### The c-axis Drude plasma energy, net spin moment per atom and c-axis product of resistivity and mean free path of crystals of space group P4mm

This table contains the c-axis Drude plasma energy, net spin moment per atom and c-axis product of resistivity and mean free path of 7 crystals of space group P4mm. All values were obtained from calculations with PBE in VASP.

| crystal | c-axis Drude plasma energy (eV) | net moment per atom (μB) | c-axis product of resistivity and mean free path (×10⁻¹⁶ Ω m²) |
|---|---|---|---|
| FeCo2Pd | 5.268 | 1.6 | 13.196 |
| CrFe2Ni | 4.299 | 1.2 | 10.440 |
| MnCo2Ni | 3.681 | 1.0 | 11.462 |
| CoNi2Pt | 5.170 | 0.8 | 9.270 |
| AlCoNiPt | 4.263 | 0.3 | 12.423 |
| AlCoCuPt | 4.059 | 0.3 | 20.031 |
| TiCoNiAg | 2.655 | 0.0 | 34.134 |

As a general tendency, rather than a rule, the crystals with a larger net spin moment per atom are also those with a higher c-axis Drude plasma energy. The tendency does not hold for MnCo2Ni and AlCoNiPt. The net spin moment per atom is 1.0 μB for MnCo2Ni and 0.3 μB for AlCoNiPt, but the c-axis Drude plasma energy of MnCo2Ni, 3.681 eV, is lower than the 4.263 eV of AlCoNiPt. The net spin moment per atom ranges from 0.0 μB for TiCoNiAg to 1.6 μB for FeCo2Pd. Separating the 3 crystals that contain platinum from the remainder gives mean values of the net spin moment per atom of 0.5 μB and 0.9 μB, respectively.